### Point defects in crystals that contain arsenic: distance to the site's neighbours and change in volume per atom

We ran GFN1-xTB calculations in tblite 0.8.0 for 18 point defects in crystals that contain arsenic. The table shows the resulting distance to the site's neighbours and change in volume per atom.

```
crystal,crystal structure,defect,mean distance to neighbours (Å),change in volume (%)
Al5GaAs6,Pmm2,"C-doped, cell of 24 atoms",2.0674,-4.460
GaAlAs2,P-4m2,"C-doped, cell of 32 atoms",2.0825,-3.630
In6As5N,P31m,"Sn-doped, cell of 36 atoms",2.1496,-2.157
AlGaAsP,Fmm2,25% Ni,2.2827,-2.918
Al4Ga4As5P3,Pm,"Si-doped, cell of 32 atoms",2.3344,0.101
Al3BAs4,Amm2,"Si-doped, cell of 32 atoms",2.4142,2.542
Al3Ga2As3P2,Cm,25% S,2.4209,1.808
Ga5SbAs4,Cm,"P-doped, cell of 30 atoms",2.4543,-0.579
In7As6P,R3,"Zn-doped, cell of 28 atoms",2.5244,-0.842
Al2Ga6As7P,P3m1,"Zn-doped, cell of 48 atoms",2.5480,-0.001
Al5As2P3,R3m,"Sb-doped, cell of 30 atoms",2.5723,0.910
Al5As3P2,R3m,"Te-doped, cell of 30 atoms",2.6260,4.029
Al2Ga3As2P3,R3m,"In-doped, cell of 30 atoms",2.6470,0.527
In5As2P2N,R3m,12.5% Se,2.6635,0.573
Ga3AlAs4,P3m1,"Hg-doped, cell of 32 atoms",2.6647,2.040
Al3GaAsP3,Pmm2,"Cd-doped, cell of 32 atoms",2.6665,1.734
Al4Ga2AsP5,Cm,"Pb-doped, cell of 36 atoms",2.7365,2.595
Ga2AsP,R3m,14.3% Te,2.7379,3.763
```

In most cases, the crystal with the larger distance to the site's neighbours also has the larger change in volume per atom. Compare In-doped Al2Ga3As2P3 and Si-doped Al3BAs4. In-doped Al2Ga3As2P3 has a larger distance to the site's neighbours (2.6470 Å, against 2.4142 Å for Si-doped Al3BAs4), but a smaller change in volume per atom (0.527 %, against 2.542 %). Of all crystals here, Ga2AsP with 14.3% Te has the largest distance to the site's neighbours (2.7379 Å) and C-doped Al5GaAs6 the smallest distance to the site's neighbours (2.0674 Å).